Point defects in crystals that contain silicon: substitution energy, change in volume per atom and distance to the site's neighbours

Below are substitution energy, change in volume per atom and distance to the site's neighbours of 14 point defects in crystals that contain silicon. None of the values is measured. They were computed in UPET with PET-OMAD-S.

```
crystal,crystal structure,defect,substitution energy (eV),change in volume (%),mean distance to neighbours (Å)
Mg4SiSnO8,F-43m,"Cd-doped, cell of 28 atoms",4.050,2.972,2.241
Si2GeN4,R3m,"Sb-doped, cell of 28 atoms",2.782,2.894,1.962
W2MoSi6,Fmmm,"In-doped, cell of 27 atoms",2.262,2.457,2.693
Mg2Si,antifluorite,"Sb-doped, cell of 48 atoms",1.657,0.902,2.789
PdPtSi,half-Heusler,"Ag-doped, cell of 24 atoms",1.643,0.889,2.505
HfTi3Si4,Pm,"W-doped, cell of 32 atoms",1.511,-1.505,2.612
V6GaSi,Pm-3,"Cu-doped, cell of 32 atoms",1.077,-0.554,2.601
Mo5Si3,I4/mcm,"Al-doped, cell of 48 atoms",0.797,0.347,2.577
SiGe2,P3m1,"Sb-doped, cell of 36 atoms",0.750,2.025,2.637
Si5Sn,P3m1,"Al-doped, cell of 36 atoms",0.430,0.313,2.571
NiPt4Si5,P3m1,"Pd-doped, cell of 30 atoms",0.350,-0.058,2.559
SiGe3,P2/m,"As-doped, cell of 32 atoms",0.307,0.298,2.471
Si2GeSn,P-4m2,"Al-doped, cell of 32 atoms",0.139,0.545,2.538
SrAg2Si2,I4/mmm,"Y-doped, cell of 25 atoms",-0.618,-1.975,3.286
```

The change in volume per atom and the substitution energy tend to rise together. Crystals with a larger change in volume per atom mostly have a higher substitution energy. Not every pair fits. For Al-doped Si2GeSn, the change in volume per atom is 0.545 %, larger than the -1.505 % of W-doped HfTi3Si4. Its substitution energy of 0.139 eV is lower than the 1.511 eV of W-doped HfTi3Si4. The defects carry no charge. The energies assume atoms are exchanged with the pure elements.